## Calculated mean nearest-neighbour distance and minimum direct gap for crystals of space group P4/mmm

Listed are 16 crystals of space group P4/mmm. For each, mean nearest-neighbour distance and minimum direct gap were calculated with PBE, using Quantum ESPRESSO.

```
crystal      mean nearest-neighbour distance (Å)  minimum direct gap (eV)
Y2ScAlO6                                    2.04                      2.4
LiMg6GaO8                                   2.04                      2.9
CdPbCl4                                     2.92                      2.4
La2MgTiO6                                   2.09                      1.9
TaInSn2O6                                   2.16                      1.8
Ba4Ti5PbO15                                 2.17                      2.0
Sr2GaAgO4                                   2.15                      1.7
Ba2ScNbO6                                   2.18                      0.8
KNaCl2                                      3.05                      4.7
SrLi4Se2Br2                                 2.64                      2.7
Sr2TaAlO6                                   2.10                      1.8
Ca2TiSnO6                                   2.11                      2.5
YTaPb2O6                                    2.20                      1.7
BaSrH4                                      2.61                      1.1
LuAlN2                                      2.24                      1.0
Na2Hf2O5                                    2.17                      2.6
```

The values of mean nearest-neighbour distance give no clear indication of minimum direct gap here. With mean nearest-neighbour distance values of 2.64 Å and 2.61 Å, SrLi4Se2Br2 and BaSrH4 are close in mean nearest-neighbour distance. Their minimum direct gap differs clearly: 2.7 eV against 1.1 eV.